**Crystals of space group P-6m2: calculated densities of states near the Fermi level**

For 8 crystals of space group P-6m2, the densities of states near the Fermi level were calculated in Quantum ESPRESSO at the PBEsol level and are listed below. Relaxation of the crystal structures had been carried out with rev-vdW-DF2 beforehand. No calculation is behind the mean atomic mass. It is fixed by the formula.

| crystal | DOS within 0.2 eV of the Fermi level (states/eV per atom) | mean atomic mass (u) |
|---|---|---|
| MoAsBr | 0.94 | 84 |
| WPH | 0.28 | 72 |
| WPF | 0.91 | 78 |
| ScGa2BN4 | 0.20 | 31 |
| Ga2BSbN4 | 0.24 | 41 |
| ReWS4 | 0.62 | 83 |
| VMoP2I2 | 0.90 | 77 |
| MgCdTe2 | 0.63 | 98 |

Of all entries, MoAsBr has the highest density of states near the Fermi level at 0.94 states/eV per atom, while ScGa2BN4 has the lowest at 0.20 states/eV per atom. Density of states near the Fermi level and mean atomic mass tend to rise together here, with some exceptions. One exception: WPF has the higher density of states near the Fermi level (0.91 states/eV per atom against 0.63 states/eV per atom for MgCdTe2), yet its mean atomic mass (78 u) is lower than that of MgCdTe2 (98 u). Comparing VMoP2I2 with ReWS4 gives another exception. The density of states near the Fermi level is higher for VMoP2I2 (0.90 states/eV per atom, compared with 0.62 states/eV per atom for ReWS4), yet the mean atomic mass of VMoP2I2 is lower (77 u, compared with 83 u for ReWS4).